Computed volume per atom, bulk modulus, Young's modulus and Poisson's ratio for a set of crystals of four elements

Using PET-MAD-S 1.6 calculations run in UPET 0.3.1, the volume per atom, bulk modulus, Young's modulus and Poisson's ratio were determined for 13 crystals of four elements. The results are shown below.

```json
[
  {"crystal": "YSc2Al3N6", "structure": "P2/m", "volume per atom (Å³)": 10.92, "bulk modulus (GPa)": 176.78, "Young's modulus (GPa)": 329.4, "Poisson's ratio": 0.189},
  {"crystal": "Al2Ga2B3As7", "structure": "I-4m2", "volume per atom (Å³)": 18.66, "bulk modulus (GPa)": 86.96, "Young's modulus (GPa)": 151.0, "Poisson's ratio": 0.210},
  {"crystal": "Be2SiSnAs4", "structure": "I-4", "volume per atom (Å³)": 20.56, "bulk modulus (GPa)": 70.02, "Young's modulus (GPa)": 119.1, "Poisson's ratio": 0.216},
  {"crystal": "SrTaNO2", "structure": "Pmc2_1", "volume per atom (Å³)": 13.27, "bulk modulus (GPa)": 148.28, "Young's modulus (GPa)": 215.5, "Poisson's ratio": 0.258},
  {"crystal": "HfTiPt2S8", "structure": "C2/m", "volume per atom (Å³)": 20.68, "bulk modulus (GPa)": 43.01, "Young's modulus (GPa)": 59.2, "Poisson's ratio": 0.270},
  {"crystal": "Y3Ag3Si2Pb", "structure": "P-6", "volume per atom (Å³)": 21.47, "bulk modulus (GPa)": 84.46, "Young's modulus (GPa)": 114.7, "Poisson's ratio": 0.274},
  {"crystal": "Al2GaB3N6", "structure": "P31m", "volume per atom (Å³)": 8.32, "bulk modulus (GPa)": 265.77, "Young's modulus (GPa)": 360.2, "Poisson's ratio": 0.274},
  {"crystal": "Nb12Al2GaSn", "structure": "Fm-3", "volume per atom (Å³)": 17.82, "bulk modulus (GPa)": 132.42, "Young's modulus (GPa)": 132.6, "Poisson's ratio": 0.333},
  {"crystal": "Cs2LaAgCl6", "structure": "Fm-3m", "volume per atom (Å³)": 33.06, "bulk modulus (GPa)": 24.13, "Young's modulus (GPa)": 23.6, "Poisson's ratio": 0.337},
  {"crystal": "Sc3GaIn2N6", "structure": "Cm", "volume per atom (Å³)": 14.14, "bulk modulus (GPa)": 111.44, "Young's modulus (GPa)": 105.8, "Poisson's ratio": 0.342},
  {"crystal": "Al2InB3N6", "structure": "P31m", "volume per atom (Å³)": 8.90, "bulk modulus (GPa)": 235.68, "Young's modulus (GPa)": 214.8, "Poisson's ratio": 0.348},
  {"crystal": "InCuPdBi", "structure": "P3m1", "volume per atom (Å³)": 20.45, "bulk modulus (GPa)": 84.32, "Young's modulus (GPa)": 58.4, "Poisson's ratio": 0.385},
  {"crystal": "ZnAg2SiS4", "structure": "I-4", "volume per atom (Å³)": 20.80, "bulk modulus (GPa)": 62.66, "Young's modulus (GPa)": 41.4, "Poisson's ratio": 0.390}
]
```

Of the crystals listed, Al2GaB3N6 has the highest Young's modulus (360.2 GPa), while the lowest Young's modulus belongs to Cs2LaAgCl6 (23.6 GPa). Sorting the crystals by bulk modulus reveals a general tendency for the Young's modulus to be higher where the bulk modulus is higher. A counterexample is provided by Sc3GaIn2N6, whose bulk modulus of 111.44 GPa is higher than the 70.02 GPa of Be2SiSnAs4, while its Young's modulus of 105.8 GPa is lower than that of Be2SiSnAs4, which is 119.1 GPa. The 5 crystals that contain nitrogen have a mean Young's modulus of 245.1 GPa, while the mean for the remaining crystals is 87.5 GPa.